The table below lists the work function and surface energy of 13 films with (100) faces, all calculated with PBEsol in VASP 6.6.1.

\begin{tabular}{lrrrr}
\hline
crystal & crystal structure & film & work function (eV) & surface energy (J/m²) \\
\hline
InSb(100) & I-4m2 & 5.8 Å & 4.42 & 0.27 \\
AgSi4(100) & Fmmm & 9.8 Å & 4.55 & 0.39 \\
In4CuAg(100) & I422 & 10.1 Å & 4.05 & 0.71 \\
InCuAgSn(100) & Pmn2\_1 & 4.1 Å & 4.29 & 0.79 \\
LaTe2(100) & Pma2 & 6.8 Å & 4.10 & 0.80 \\
Ca4As2O(100) & I4/mmm & 11.2 Å & 2.95 & 0.98 \\
AgIrGe2(100) & Pmn2\_1 & 3.7 Å & 4.85 & 1.07 \\
Co2SiGe(100) & P2\_1 & 4.5 Å & 4.62 & 1.73 \\
Nb4CN2(100) & I-4m2 & 8.8 Å & 3.38 & 1.89 \\
ThCo2Si2(100) & I4/mmm & 8.0 Å & 4.13 & 1.96 \\
NbAs(100) & I4\_1md & 3.4 Å & 4.90 & 2.00 \\
VNi2(100) & Immm & 6.2 Å & 4.49 & 2.96 \\
CrFe4(100) & C2/m & 11.4 Å & 4.20 & 3.02 \\
\hline
\end{tabular}

The work function is largest for NbAs(100) (4.90 eV) and smallest for Ca4As2O(100) (2.95 eV). If you compare the work function with the surface energy crystal by crystal, no clear trend appears.